### Calculated density of states near the Fermi level and Fermi velocity of elemental crystals

In this round I calculated density of states near the Fermi level and Fermi velocity for 12 elemental crystals using VASP 6.6.1 with PBE+SOC, and I list the values here.

\begin{tabular}{lrrr}
\hline
crystal & structure & DOS within 0.2 eV of the Fermi level (states/eV per atom) & mean Fermi velocity (×10⁵ m/s) \\
\hline
Bi & Pm-3m & 0.6 & 11.53 \\
Na & hcp & 0.5 & 10.32 \\
Mo & bcc & 0.6 & 7.75 \\
W & bcc & 0.4 & 7.67 \\
Ru & hcp & 0.8 & 6.27 \\
Ta & bcc & 1.4 & 5.71 \\
Nb & bcc & 1.6 & 5.41 \\
Tc & hcp & 1.0 & 4.90 \\
Ti & bcc & 2.3 & 2.97 \\
Lu & hcp & 1.7 & 2.82 \\
Ti & hcp & 1.1 & 2.68 \\
Y & hcp & 2.0 & 2.58 \\
\hline
\end{tabular}

Broadly, a crystal with a higher density of states near the Fermi level has a lower Fermi velocity in these results. I note an exception in Bi compared with W: its density of states near the Fermi level is higher (0.6 states/eV per atom versus 0.4 states/eV per atom), while its Fermi velocity is higher (11.53 ×10⁵ m/s versus 7.67 ×10⁵ m/s). Of the crystals in the table, Bi has the highest Fermi velocity (11.53 ×10⁵ m/s) and Y the lowest Fermi velocity (2.58 ×10⁵ m/s).